Here are Poisson's ratio, shear modulus, bulk modulus and volume per atom of 8 crystals that contain gallium. Every number comes from a SevenNet-l3i5 calculation in SevenNet 0.13.0.

| crystal | Poisson's ratio | shear modulus (GPa) | bulk modulus (GPa) | volume per atom (Å³) |
|---|---|---|---|---|
| GaInBi2 (P4_2/nmc) | 0.446 | 3 | 27.7 | 30.208 |
| Al2GaInTe3Se (Immm) | 0.244 | 25 | 41.3 | 25.698 |
| AlGaIn4As5P (Cm) | 0.295 | 26 | 54.5 | 27.050 |
| GaAs (zinc blende) | 0.292 | 29 | 60.5 | 23.800 |
| Mg3GaInO6 (R3m) | 0.323 | 51 | 127.6 | 12.184 |
| ScGaSnO5 (P2/m) | 0.306 | 61 | 136.2 | 12.936 |
| Nb5Ga2W (P-4m2) | 0.344 | 65 | 185.5 | 17.151 |
| ScGaSi2O7 (C2) | 0.311 | 68 | 157.0 | 11.171 |

The volume per atom of GaInBi2 is the largest in the set (30.208 Å³), and that of ScGaSi2O7 is the smallest (11.171 Å³). There is an inverse tendency between shear modulus and volume per atom. Where the shear modulus is higher, the volume per atom is mostly smaller. Nb5Ga2W goes against this: its shear modulus is higher than that of Mg3GaInO6 (65 GPa against 51 GPa), yet its volume per atom is larger (17.151 Å³ against 12.184 Å³). 3 of the crystals contain oxygen. Their mean volume per atom is 12.097 Å³, compared with 24.781 Å³ for the rest.